Crystals of three elements compared by minimum direct gaps

The table lists minimum direct gaps for 14 crystals of three elements, calculated with RPBE+D3 in GPAW. All structures used here come from a prior relaxation with PBE+D3(BJ). The mean atomic mass is fixed by the chemical formula rather than computed.

```
crystal,mean atomic mass (u),minimum direct gap (eV)
CdSnO2 (P4mm),65.8,1.1
In8Se5S3 (P3m1),88.1,0.6
CuSbS2 (Pnma),62.4,1.0
ZnSnO2 (P4mm),54.0,1.8
LiCuBr2 (P-4m2),57.6,2.0
MgZnCl4 (P2/m),38.6,4.6
SiPbCl6 (C2),56.0,3.7
BiBrO (P4/nmm),101.6,2.3
CuSbSe2 (Pnma),85.8,0.7
CuAuBr2 (P-4m2),105.1,0.4
CuSbTe2 (Pnma),110.1,0.6
GaInTe2 (P-6m2),109.9,0.3
BiSbS3 (Pnma),85.4,1.2
In4Se3S (Pmn2_1),91.0,0.6
```

Crystals with a larger minimum direct gap mostly have a lower mean atomic mass. Compare BiBrO with CuSbS2. With 2.3 eV, BiBrO has a larger minimum direct gap than CuSbS2 (1.0 eV), and still its mean atomic mass of 101.6 u is higher than that of CuSbS2, which is 62.4 u. For the 3 crystals that contain indium, the mean minimum direct gap is 0.5 eV. For all other crystals it is 1.8 eV.